Crystals of space group Amm2: maximum atomic spin moment, degree of spin polarisation near the Fermi level and density of states near the Fermi level

The table lists the maximum atomic spin moment, degree of spin polarisation near the Fermi level and density of states near the Fermi level of 9 crystals of space group Amm2, as calculated with r2SCAN in VASP 6.6.1. All structures had been relaxed with PBEsol before the values were calculated.

```json
[
  {"crystal": "Mn5FeSn2", "max. spin moment of an atom (μB)": 2.761, "degree of spin polarisation (%)": 12.41, "DOS within 0.2 eV of the Fermi level (states/eV per atom)": 0.79},
  {"crystal": "Fe3Pt2Re3", "max. spin moment of an atom (μB)": 2.558, "degree of spin polarisation (%)": 7.28, "DOS within 0.2 eV of the Fermi level (states/eV per atom)": 0.79},
  {"crystal": "Mn3Ni2AgP3", "max. spin moment of an atom (μB)": 3.225, "degree of spin polarisation (%)": 31.37, "DOS within 0.2 eV of the Fermi level (states/eV per atom)": 0.66},
  {"crystal": "MnFePd3Pt3", "max. spin moment of an atom (μB)": 4.029, "degree of spin polarisation (%)": 9.75, "DOS within 0.2 eV of the Fermi level (states/eV per atom)": 0.62},
  {"crystal": "NbMnC2", "max. spin moment of an atom (μB)": 2.768, "degree of spin polarisation (%)": 18.91, "DOS within 0.2 eV of the Fermi level (states/eV per atom)": 0.58},
  {"crystal": "TiNbAl3Co", "max. spin moment of an atom (μB)": 1.553, "degree of spin polarisation (%)": 30.26, "DOS within 0.2 eV of the Fermi level (states/eV per atom)": 0.55},
  {"crystal": "Fe6CoPd", "max. spin moment of an atom (μB)": 2.968, "degree of spin polarisation (%)": 38.61, "DOS within 0.2 eV of the Fermi level (states/eV per atom)": 0.41},
  {"crystal": "NbCo4Ir2W", "max. spin moment of an atom (μB)": 1.145, "degree of spin polarisation (%)": 19.00, "DOS within 0.2 eV of the Fermi level (states/eV per atom)": 0.40},
  {"crystal": "Co2PdPt3Si3", "max. spin moment of an atom (μB)": 1.454, "degree of spin polarisation (%)": 50.39, "DOS within 0.2 eV of the Fermi level (states/eV per atom)": 0.23}
]
```

Crystals with a higher density of states near the Fermi level tend to have a lower degree of spin polarisation near the Fermi level. This does not hold for Mn3Ni2AgP3 and NbMnC2. The density of states near the Fermi level of Mn3Ni2AgP3 is higher, 0.66 states/eV per atom against 0.58 states/eV per atom, while its degree of spin polarisation near the Fermi level is higher, 31.37 % against 18.91 %.